Below are the formation energy, band gap and volume per atom for 8 crystals of space group P-4m2 that contain oxygen. I obtained every value from PBE calculations run in the unnamed plane-wave code.

\begin{tabular}{lrrr}
\hline
crystal & formation energy (eV/atom) & band gap (eV) & volume per atom (Å³) \\
\hline
TaAlO4 & -2.70 & 3.039 & 10.09 \\
Hf3NbO8 & -3.12 & 0.000 & 11.24 \\
ZrHf3O8 & -3.40 & 4.348 & 11.43 \\
Zr3HfO8 & -3.39 & 4.122 & 11.51 \\
Hf3SnO8 & -2.92 & 2.441 & 11.56 \\
Ba3Ca3GaBiO2 & -1.37 & 0.000 & 27.63 \\
Ba3Ca3AlBiO2 & -1.32 & 0.000 & 28.00 \\
Ba3Ca3InBiO2 & -1.39 & 0.000 & 28.58 \\
\hline
\end{tabular}

- Broadly, a crystal with a higher formation energy has a smaller band gap in these results.
- The trend fails for TaAlO4 and Hf3NbO8. TaAlO4 leads in formation energy, -2.70 eV/atom to -3.12 eV/atom, and yet its band gap of 3.039 eV is larger than the 0.000 eV of Hf3NbO8.
- I split the table: the mean band gap is 0.000 eV for the 3 crystals that contain calcium and 2.790 eV for the remaining ones.

Measured band gaps are usually larger than those calculated with PBE. I should add that these calculations say nothing about whether every one of these crystals can be made. Some exist only on paper.